**Computed effective hole mass and band gap for crystals that contain sulfur**

This table lists the effective hole mass and band gap of 9 crystals that contain sulfur, calculated with PBEsol in PySCF. These calculations start from structures that were relaxed with PBE+D3(BJ) beforehand.

```
crystal,hole mass (mₑ),band gap (eV)
PtSn2S6 (P-3m1),1.6,0.49
W3MoTe2Se4S2 (Pm),0.9,0.57
W3MoTe3Se4S (Pm),1.0,0.59
W2Mo2SeS7 (P3m1),0.8,0.60
PtSnS4 (P2/m),0.4,0.63
W3MoTeSe4S3 (Pm),0.8,0.64
W3MoSe4S4 (P3m1),0.7,0.70
MoS2 (P6_3/mmc),0.7,0.74
W3MoS8 (P-6m2),0.6,0.79
```

PtSn2S6 comes out on top for effective hole mass with 1.6 mₑ, while PtSnS4 sits at the bottom with 0.4 mₑ. Crystals with a larger band gap tend to have a smaller effective hole mass. MoS2 and PtSnS4 go against the trend. With 0.74 eV against 0.63 eV, MoS2 has the larger band gap, yet its effective hole mass of 0.7 mₑ is larger than the 0.4 mₑ of PtSnS4.